So far I have finished 15 films with (11-20) faces. The table shows their ionisation energy and minimum direct gap, all calculated with PBE in VASP.

```
crystal,crystal structure,film,ionisation energy (eV),minimum direct gap (eV)
Al2BAs3(11-20),P3m1,5.8 Å,4.57,0.2
Ga3InSb4(11-20),R3m,6.7 Å,4.61,0.4
NaBiTeSe(11-20),R3m,8.7 Å,4.89,1.5
Al2PN(11-20),P3m1,10.5 Å,5.02,1.0
AlGaInAs3(11-20),P3m1,10.4 Å,5.03,1.0
Al4SbAs2P(11-20),–,"8 Å, Sb at the surface",5.16,1.2
AlGaPN(11-20),R3m,5.3 Å,5.27,0.9
Ga3AsPN(11-20),P3m1,7.5 Å,5.27,1.0
Al4AsP3(11-20),R3m,5.9 Å,5.49,0.4
CdTe(11-20),wurtzite,4.7 Å,5.58,2.2
Al5As4P(11-20),R3m,4.0 Å,5.70,2.1
MgZnCdO3(11-20),P3m1,7.8 Å,5.76,1.1
Ba2ScTaS6(11-20),R-3,7.1 Å,5.95,1.6
MgCdSeS(11-20),P3m1,6.3 Å,5.98,2.3
MgZn3SeS3(11-20),R3m,7.9 Å,6.03,2.5
```

I see a general tendency for a higher ionisation energy to go with a larger minimum direct gap. The trend does not hold for Al4AsP3(11-20) and NaBiTeSe(11-20). Although the ionisation energy of Al4AsP3(11-20) is higher (5.49 eV compared with 4.89 eV), its minimum direct gap of 0.4 eV is smaller than the 1.5 eV of NaBiTeSe(11-20). Of the crystals in the table, MgZn3SeS3(11-20) has the largest minimum direct gap (2.5 eV) and Al2BAs3(11-20) the smallest minimum direct gap (0.2 eV). I split the table: the mean minimum direct gap is 2.1 eV for the 3 crystals that contain sulfur and 1.1 eV for the remaining ones.